# Results for crystals that contain phosphorus: volume per atom and density

Collected below are the volume per atom and density of 12 crystals that contain phosphorus, obtained from PBE calculations carried out with VASP. Only the mean atomic mass is independent of the calculations. It is obtained from the formula of each crystal.

```
crystal    structure  volume per atom (Å³)  mean atomic mass (u)  density (g/cm³)
Ca3P      Cu3Au type                  27.1                    38              2.3
Ge3P4          Fm-3m                  25.8                    49              3.1
TaTl3P2        P-3m1                  25.6                   143              9.2
Ge2SnP2       P4/mmm                  23.5                    65              4.6
MgReP3        P4/mmm                  21.8                    61              4.6
GaSnP           P6mm                  21.4                    73              5.7
Si2P           P-3m1                  21.0                    29              2.3
Al4BSbP2      Pmn2_1                  20.9                    38              3.0
Pt2SnP      P6_3/mmc                  18.4                   135             12.2
Li2P            Pnnm                  17.0                    15              1.5
SiP2          I4/mcm                  15.1                    30              3.3
Al3BP4        P6/mmm                  14.6                    27              3.1
```

- A higher mean atomic mass generally goes along with a higher density in this table.
- Counter to this trend, the mean atomic mass of Ca3P (38 u) is higher than that of Al3BP4 (27 u), and yet the density of Ca3P (2.3 g/cm³) is lower than that of Al3BP4 (3.1 g/cm³).
- Ca3P is the less dense of the two, even though its atoms are heavier than those of Al3BP4. The cause lies in the space they occupy: the volume per atom is 27.1 Å³ for Ca3P, against 14.6 Å³ for Al3BP4. Since density is mean atomic mass over volume per atom, the extra room more than offsets the extra mass.
- Of the crystals listed, 3 contain tin. Their mean density is 7.5 g/cm³, against 3.6 g/cm³ for the remainder.
- The highest density in the table, 12.2 g/cm³, belongs to Pt2SnP, whereas Li2P has the lowest, 1.5 g/cm³.